Listed are 9 crystals of space group Imm2 with their densities of states near the Fermi level, as calculated by SCAN in VASP. Relaxation of the structures had been carried out beforehand with PBEsol. The mean atomic mass is not a result of the calculations but follows from the formula.

| crystal | DOS within 0.2 eV of the Fermi level (states/eV per atom) | mean atomic mass (u) |
|---|---|---|
| In2BAsN2 | 0.015 | 57.2 |
| AlIn2AsN2 | 0.023 | 59.9 |
| Ga3AsN2 | 0.033 | 52.0 |
| Al3AsN2 | 0.144 | 30.6 |
| Zr4HfCN4 | 0.300 | 61.1 |
| HfTa3WC5 | 0.316 | 96.5 |
| TiTaNbN3 | 0.408 | 60.6 |
| HfMo4CN4 | 0.464 | 63.0 |
| SbAsTe2Se | 0.564 | 106.2 |

The density of states near the Fermi level is highest for SbAsTe2Se, with 0.564 states/eV per atom, and lowest for In2BAsN2, with 0.015 states/eV per atom. A higher density of states near the Fermi level mostly goes with a higher mean atomic mass. The tendency does not hold for Al3AsN2 compared with In2BAsN2. With density of states near the Fermi level values of 0.144 states/eV per atom and 0.015 states/eV per atom, their mean atomic masses are 30.6 u and 57.2 u, so the mean atomic mass of Al3AsN2 is lower.